**Calculated formation energy, density and volume per atom for crystals of space group R3c**

The table below lists the formation energy, density and volume per atom of 9 crystals of space group R3c, calculated with vdW-DF-cx in SIESTA 5.4.2.

\begin{tabular}{lrrr}
\hline
crystal & formation energy (eV/atom) & density (g/cm³) & volume per atom (Å³) \\
\hline
TaAgS3 & -0.79 & 6.473 & 19.8 \\
RuSbO3 & -1.07 & 7.790 & 11.5 \\
NaTaS3 & -1.20 & 4.773 & 20.9 \\
LiTaS3 & -1.24 & 5.052 & 18.7 \\
KTaS3 & -1.32 & 4.672 & 22.5 \\
CrRuO3 & -1.53 & 6.810 & 9.8 \\
CrCoO3 & -1.70 & 5.882 & 9.0 \\
CrFeO3 & -1.82 & 5.417 & 9.6 \\
VCrO3 & -2.27 & 5.260 & 9.5 \\
\hline
\end{tabular}

The highest formation energy in the table belongs to TaAgS3, with -0.79 eV/atom. The lowest belongs to VCrO3, with -2.27 eV/atom. Crystals with a larger volume per atom tend to have a higher formation energy as well. An exception: KTaS3 has a larger volume per atom than RuSbO3 (22.5 Å³ and 11.5 Å³), but the formation energy of KTaS3, -1.32 eV/atom, is lower than that of RuSbO3, -1.07 eV/atom. Averaged over the 4 crystals that contain chromium, the formation energy is -1.83 eV/atom, compared with -1.12 eV/atom for the remaining crystals.